Calculated lattice parameter b and band gap of crystals of space group Pca2_1

We report the calculated lattice parameter b and band gap of 7 crystals of space group Pca2_1. All values come from PBEsol runs in the unnamed plane-wave code.

```
crystal  b (Å)  band gap (eV)
NiAsP     5.55           0.00
ZnAlNO    6.30           2.21
TiS2      5.79           0.22
PdSeS     5.71           0.00
HfS2      5.98           0.99
NiBiP     5.85           0.00
HfSe2     6.29           0.67
```

ZnAlNO (lattice parameter b 6.30 Å, band gap 2.21 eV) and HfSe2 (lattice parameter b 6.29 Å, band gap 0.67 eV) match in lattice parameter b but not in band gap. Crystals with a larger lattice parameter b tend to have a larger band gap as well. Compared with TiS2, NiBiP has a larger lattice parameter b, 5.85 Å against 5.79 Å, and nevertheless a smaller band gap, 0.00 eV against 0.22 eV. Compared with measurement, PBEsol generally yields band gaps that are too small.